## Table of Young's modulus, Poisson's ratio and elastic constant C12 for crystals of space group I4/m

Calculations with SevenNet-l3i5 in SevenNet give the Young's modulus, Poisson's ratio and elastic constant C12 listed below for 9 crystals of space group I4/m.

| crystal | Young's modulus (GPa) | Poisson's ratio | C12 (GPa) |
|---|---|---|---|
| Mg4VO5 | 211 | 0.2432 | 80.94 |
| Ba4CaO5 | 95 | 0.2713 | 45.75 |
| Zr5Se4 | 83 | 0.2988 | 55.38 |
| Ti4CrN5 | 289 | 0.3107 | 173.99 |
| Hf5Se4 | 92 | 0.3108 | 66.08 |
| Ti5Se4 | 90 | 0.3160 | 75.40 |
| CrNi4 | 222 | 0.3331 | 162.32 |
| Nb4VN5 | 218 | 0.3762 | 258.54 |
| VW4N5 | 139 | 0.4202 | 202.82 |

Of all crystals listed, Nb4VN5 has the highest elastic constant C12 (258.54 GPa), while Ba4CaO5 has the lowest (45.75 GPa). The table shows a tendency for the Young's modulus to be higher in crystals whose elastic constant C12 is higher. An exception is found in Ti5Se4 and Ba4CaO5: although the elastic constant C12 of Ti5Se4 is higher (75.40 GPa against 45.75 GPa), its Young's modulus is lower than that of Ba4CaO5 (90 GPa against 95 GPa). For Ti5Se4 75.40 GPa, Zr5Se4 55.38 GPa, Hf5Se4 66.08 GPa, where one element is replaced by the next one down its group, the elastic constant C12 does not follow a single direction. Among the crystals listed, 3 contain nitrogen. Their mean elastic constant C12 is 211.78 GPa, compared with 80.98 GPa for the rest.